### Computed effective hole mass, effective electron mass and band gap across crystals of three elements

The table lists effective hole mass, effective electron mass and band gap for 6 crystals of three elements, calculated with LDA in PySCF. The geometries are those relaxed beforehand with PBEsol. Mean atomic masses come from the chemical formulas, not from the calculations.

```
crystal     structure  hole mass (mₑ)  electron mass (mₑ)  band gap (eV)  mean atomic mass (u)
TaFeSb   half-Heusler           0.944                0.33            1.0                 119.5
B3Sb2P           P3m1           0.242                0.34            0.5                  51.2
TiNiSi   half-Heusler           1.154                0.86            0.8                  44.9
K3BrO           Pm-3m           1.048                0.32            0.7                  42.6
LiMgAs   half-Heusler           0.268                0.13            1.6                  35.4
AlGa2N3        P6_3mc           0.562                0.22            2.5                  34.7
```

- As a rule, where the band gap is larger, the effective electron mass is smaller.
- Compare TaFeSb with K3BrO: the band gap of TaFeSb is larger at 1.0 eV (against 0.7 eV), but its effective electron mass of 0.33 mₑ is larger than the 0.32 mₑ of K3BrO.
- Of all entries, AlGa2N3 has the largest band gap, 2.5 eV, and B3Sb2P the smallest, 0.5 eV.